Computed band gap and effective hole mass for a set of sheets that contain sulfur

For 6 sheets that contain sulfur, the band gap and effective hole mass were calculated with optB88-vdW, using CP2K. The table collects the results. Before these calculations, all structures were relaxed with a different method, PBE+D3(BJ).

| crystal | form | band gap (eV) | hole mass (mₑ) |
|---|---|---|---|
| WMo2Se4S2 | 2 layers | 1.2 | 1.2 |
| PtS2 | 3 layers | 0.6 | 1.0 |
| Bi2Sb2Te4SeS | single layer | 1.0 | 0.5 |
| W2Se3S | single layer | 1.7 | 0.5 |
| Sn5Se3S7 | single layer | 1.0 | 0.4 |
| ZrHf2S6 | 2 layers | 1.1 | 0.3 |

Of all entries, W2Se3S shows the largest band gap and PtS2 the smallest band gap. No clear connection between the effective hole mass and the band gap appears among these crystals.